Band gaps of crystals of three elements

Listed here are 11 crystals of three elements together with their band gaps. The values were computed with HSE06 in VASP. Before these calculations, the structures were relaxed with r2SCAN, which is not the method used here. Unlike the other columns, the mean atomic mass was not calculated but derived from the formula.

```
crystal            mean atomic mass (u)  band gap (eV)
Cd3PbTe4 (Pm-3m)                 131.85           0.00
AlAgTe2 (I-42d)                   97.51           2.05
In4BiP3 (P-43m)                   95.15           0.23
Cu8Si3Ge (I4mm)                   55.44           0.00
Y3InN4 (Cmmm)                     54.70           1.93
NaInS2 (I-42d)                    50.48           3.08
HfTiO4 (R-3m)                     48.39           2.99
YSc2N3 (P4/mmm)                   36.81           0.97
Ti3NbAl12 (Im-3m)                 35.02           0.00
Ti4CN3 (Cmmm)                     30.69           0.00
ZrSiO4 (P-6m2)                    30.55           6.36
```

Within this set, the band gap gives no clear indication of the mean atomic mass.